### Calculated mean nearest-neighbour distance, maximum zone-centre phonon frequency without LO shift and Poisson's ratio of crystals that contain selenium

Here we look at 17 crystals that contain selenium. For each of them the table gives the mean nearest-neighbour distance, maximum zone-centre phonon frequency without LO shift and Poisson's ratio, calculated with PET-OMat-S+D3(BJ) in UPET.

| crystal | mean nearest-neighbour distance (Å) | max. phonon at Γ, no LO shift (cm⁻¹) | Poisson's ratio |
|---|---|---|---|
| Al6Se5S (Cm) | 2.4189 | 461 | 0.245 |
| Al2TeSe (P-6m2) | 2.5500 | 447 | 0.252 |
| Sn3SeS5 (Cm) | 2.5917 | 327 | 0.263 |
| MgMnSe2 (Cm) | 2.5231 | 316 | 0.380 |
| Mg3HgSe4 (P-43m) | 2.5756 | 301 | 0.375 |
| Mg4Te3Se (P-43m) | 2.6613 | 294 | 0.376 |
| ZrHfSe3S (Cm) | 2.6100 | 294 | 0.211 |
| Sn2Se3S (Cm) | 2.6675 | 286 | 0.282 |
| Cd4TeSe2S (Pm) | 2.6192 | 263 | 0.369 |
| In4TeSeS2 (P3m1) | 2.6529 | 259 | 0.277 |
| GaIn3TeSe3 (P3m1) | 2.6587 | 250 | 0.283 |
| Ga2In4TeSe5 (Cm) | 2.6039 | 249 | 0.259 |
| ZnSe (wurtzite) | 2.4513 | 218 | 0.309 |
| Zn4TeSe3 (P-43m) | 2.4855 | 207 | 0.306 |
| BiSbSe2I2 (P2_1/m) | 2.8672 | 203 | 0.307 |
| InBiSe3 (P2_1/m) | 2.7741 | 191 | 0.284 |
| BiSbTeSe2 (R3m) | 2.9073 | 178 | 0.272 |

Of all the crystals listed, MgMnSe2 has the highest Poisson's ratio, at 0.380. The lowest Poisson's ratio belongs to ZrHfSe3S, at 0.211. The Poisson's ratio and the maximum zone-centre phonon frequency without LO shift seem to vary independently of each other in this table. On average, the Poisson's ratio is 0.377 for the 3 crystals that contain magnesium and 0.280 for the rest.

The calculations describe each crystal as if it existed, but they do not show that it can be made, and some of these crystals exist only on paper.